# Shear modulus, elastic constant C13, elastic constant C44 and elastic constant C12 of crystals that contain cobalt

Using SevenNet, the shear modulus, elastic constant C13, elastic constant C44 and elastic constant C12 were calculated at the SevenNet-l3i5 level for 17 crystals that contain cobalt, and the values are summarised in the following table.

| crystal | shear modulus (GPa) | C13 (GPa) | C44 (GPa) | C12 (GPa) |
|---|---|---|---|---|
| Co3WSi4 (R3) | 64 | 148.7 | 65 | 165.2 |
| V2CoNiSi8 (R3m) | 41 | 136.7 | 95 | 153.8 |
| CoCuSi2As2 (R3m) | 24 | 108.2 | 14 | 125.8 |
| Ta2Co9W (P-3m1) | 104 | 185.0 | 92 | 201.1 |
| TiAl5CoMo (P4/mmm) | 23 | 91.1 | 49 | 159.3 |
| Al3Co (P4_2/mnm) | 39 | 94.7 | 45 | 98.7 |
| Co2NiRuSi8 (P4/mmm) | 26 | 168.0 | 55 | 151.1 |
| La2In8Co (P4/mmm) | 18 | 44.1 | 16 | 45.8 |
| CoNi2WO6 (R3) | 60 | 89.8 | 52 | 105.1 |
| CoNi2SO6 (R3) | 44 | 44.4 | 30 | 96.0 |
| TiNbCo8W2 (P3m1) | 76 | 171.3 | 55 | 178.9 |
| Al4CoCu2Rh (P4/mmm) | 27 | 133.6 | 69 | 157.7 |
| Co3Ni3Cu2 (P-4m2) | 81 | 170.3 | 122 | 185.5 |
| CoNi2Pt12 (I4/m) | 70 | 235.9 | 104 | 212.9 |
| Co3IrSi3Ge (R3) | 59 | 123.6 | 59 | 105.9 |
| Ta2Co9Mo (R3m) | 68 | 172.1 | 58 | 215.3 |
| TaNb3Co8 (R3m) | 72 | 167.9 | 66 | 183.0 |

At 122 GPa, the elastic constant C44 of Co3Ni3Cu2 is the highest in the set. The lowest value, 14 GPa, belongs to CoCuSi2As2. In general, the elastic constant C13 tends to be higher where the elastic constant C44 is higher. V2CoNiSi8 and Ta2Co9Mo depart from this pattern: with 95 GPa against 58 GPa, V2CoNiSi8 has the higher elastic constant C44, yet its elastic constant C13 of 136.7 GPa is lower than the 172.1 GPa found for Ta2Co9Mo.